Below are the formation energy, elastic constant C11, lattice parameter a and Poisson's ratio of 6 crystals with the fluorite structure. All values were calculated with HSE06 in the unnamed code.

| crystal | formation energy (eV/atom) | C11 (GPa) | a (Å) | Poisson's ratio |
|---|---|---|---|---|
| CoGe2 | 0.05 | 188 | 5.5747 | 0.41 |
| PdSn2 | -0.45 | 124 | 6.4637 | 0.38 |
| SnO2 | -1.38 | 577 | 5.0475 | 0.37 |
| RhSn2 | -0.54 | 169 | 6.3183 | 0.37 |
| CoSi2 | -0.32 | 268 | 5.2964 | 0.34 |
| CeO2 | -3.69 | 402 | 5.3945 | 0.32 |

SnO2 had the highest elastic constant C11, 577 GPa, and PdSn2 the lowest, 124 GPa. A higher elastic constant C11 tended to go with a smaller lattice parameter a. This did not hold for CeO2 and CoSi2. CeO2 had a higher elastic constant C11 (402 GPa, against 268 GPa for CoSi2), and yet its lattice parameter a was larger: 5.3945 Å against 5.2964 Å.